Crystals that contain tellurium: formation energy and density of states near the Fermi level

This table gives calculated values of the formation energy and density of states near the Fermi level for 8 crystals that contain tellurium. The calculations were carried out with LDA in Quantum ESPRESSO 7.5. The mean atomic mass is not a result of the calculations. It follows directly from the chemical formula.

```
crystal            formation energy (eV/atom)  mean atomic mass (u)  DOS within 0.2 eV of the Fermi level (states/eV per atom)
Zn3TeC (Pmmm)                           0.388                    67                                                       0.22
HfTe2 (CdI2 type)                      −0.828                   145                                                       0.30
NiTe2 (CdI2 type)                      −0.229                   105                                                       0.52
TaWTeS3 (P3m1)                         −0.823                    98                                                       0.53
MnHgTeSe (R-3m)                        −0.121                   116                                                       0.54
TaMoTeS3 (P3m1)                        −0.859                    83                                                       0.63
Bi4Te3S3 (Immm)                        −0.071                   131                                                       0.63
ScNbTe4 (P-6m2)                        −0.593                   108                                                       0.99
```

Among the crystals in the table, Zn3TeC has the highest formation energy, at 0.388 eV/atom, and TaMoTeS3 the lowest, at −0.859 eV/atom. The formation energy does not follow the density of states near the Fermi level in any evident way here.